Below are band gaps of 9 crystals that contain sulfur. We calculated them with FLEUR MaX-R8.1 at the PBEsol level. Structure relaxation was done separately, with PBE. The mean atomic mass follows directly from each formula.

| crystal | structure | band gap (eV) | mean atomic mass (u) |
|---|---|---|---|
| BeS | wurtzite | 3.527 | 20.5 |
| Zn2BeSeS2 | P3m1 | 1.735 | 47.1 |
| Zn2CdS3 | P3m1 | 1.270 | 56.6 |
| KZrCuS3 | Cmcm | 0.583 | 48.3 |
| SnPbTeS | Pm | 0.411 | 121.4 |
| Ga2S3 | R-3 | 0.183 | 47.1 |
| HfS | WC type | 0.000 | 105.3 |
| AlTlSeS | P4/mmm | 0.000 | 85.6 |
| CdHgSeS | R3m | 0.000 | 106.0 |

Where the mean atomic mass is higher, the band gap is usually smaller. SnPbTeS breaks the pattern when set beside AlTlSeS. Its mean atomic mass is higher (121.4 u against 85.6 u). Its band gap, however, is larger (0.411 eV against 0.000 eV). The comparison of Zn2CdS3 with Ga2S3 gives one more exception. Here Zn2CdS3 has the higher mean atomic mass of the two, at 56.6 u compared with 47.1 u. But Zn2CdS3 has a larger band gap, at 1.270 eV compared with 0.183 eV for Ga2S3.

Measured band gaps are usually larger than those from PBEsol.